The table that follows gives calculated values of maximum atomic spin moment and density of states near the Fermi level for 9 point defects in crystals that contain titanium. All calculations were run in VASP with PBEsol.

| crystal | crystal structure | defect | max. spin moment of an atom (μB) | DOS within 0.4 eV of the Fermi level (states/eV per atom) |
|---|---|---|---|---|
| Ti2NbAlCo8 | Pmm2 | Nb-on-Ti antisite (next to 12 Co, 2 Nb and 2 Ti), cell of 24 atoms | 0.2 | 1.37 |
| Ti2VPt | Heusler | Zn-doped, cell of 32 atoms | 1.2 | 1.00 |
| ZrTiCoSi2 | I-4m2 | 20% Ta | 0.7 | 0.86 |
| TiAs | NiAs type | Fe-doped, −0.8% biaxial strain in the (0001) plane, cell of 36 atoms | 2.1 | 0.77 |
| TiAlCo2 | Heusler | Ni-doped, cell of 32 atoms | 0.7 | 0.64 |
| Ti2MnCo | Heusler | W-doped, cell of 32 atoms | 0.3 | 0.63 |
| TiAu2 | I4/mmm | 11.1% Zr, −0.8% biaxial strain in the (001) plane | 0.3 | 0.62 |
| Ti2NbMoN4 | P3m1 | N vacancy (next to 3 Nb and 3 Ti), cell of 31 atoms | 0.4 | 0.52 |
| TiCrN2 | P4/mmm | 25% Mo | 2.3 | 0.51 |

The density of states near the Fermi level ranges from 0.51 states/eV per atom for TiCrN2 with 25% Mo to 1.37 states/eV per atom for the Nb-on-Ti antisite in Ti2NbAlCo8. No clear relation between density of states near the Fermi level and maximum atomic spin moment emerges from this table. Similar as they are in density of states near the Fermi level (0.52 states/eV per atom for the N vacancy in Ti2NbMoN4, 0.51 states/eV per atom for TiCrN2 with 25% Mo), these two crystals are far apart in maximum atomic spin moment (0.4 μB and 2.3 μB).